## Elastic constant C44, elastic constant C11 and Young's modulus across crystals of space group P6/mmm

Elastic constant C44, elastic constant C11 and Young's modulus, calculated with PBE in VASP, for 10 crystals of space group P6/mmm. Values are below.

```json
[
  {"crystal": "VB2", "C44 (GPa)": 224.5, "C11 (GPa)": 682, "Young's modulus (GPa)": 565.6},
  {"crystal": "HfB2", "C44 (GPa)": 261.2, "C11 (GPa)": 598, "Young's modulus (GPa)": 552.5},
  {"crystal": "NbB2", "C44 (GPa)": 218.4, "C11 (GPa)": 593, "Young's modulus (GPa)": 498.6},
  {"crystal": "RbC8", "C44 (GPa)": 3.8, "C11 (GPa)": 587, "Young's modulus (GPa)": 162.4},
  {"crystal": "ZnBe5", "C44 (GPa)": 104.8, "C11 (GPa)": 224, "Young's modulus (GPa)": 221.7},
  {"crystal": "CaAl2", "C44 (GPa)": 43.7, "C11 (GPa)": 131, "Young's modulus (GPa)": 88.8},
  {"crystal": "Li3N", "C44 (GPa)": 17.7, "C11 (GPa)": 125, "Young's modulus (GPa)": 85.5},
  {"crystal": "LuH2Cl", "C44 (GPa)": 7.7, "C11 (GPa)": 125, "Young's modulus (GPa)": 75.7},
  {"crystal": "YH2Cl", "C44 (GPa)": 4.7, "C11 (GPa)": 114, "Young's modulus (GPa)": 62.9},
  {"crystal": "SrAu2", "C44 (GPa)": 19.4, "C11 (GPa)": 100, "Young's modulus (GPa)": 45.1}
]
```

VB2 has the highest Young's modulus in the table, 565.6 GPa. SrAu2 has the lowest, 45.1 GPa. Crystals with a higher elastic constant C11 mostly have a higher Young's modulus too. Not without exceptions.

One case that does not fit: RbC8 against ZnBe5. The elastic constant C11 of RbC8 is higher (587 GPa against 224 GPa). Its Young's modulus is lower (162.4 GPa against 221.7 GPa). Of these crystals, 3 contain boron. Their Young's moduli average 538.9 GPa, against 106.0 GPa for the others.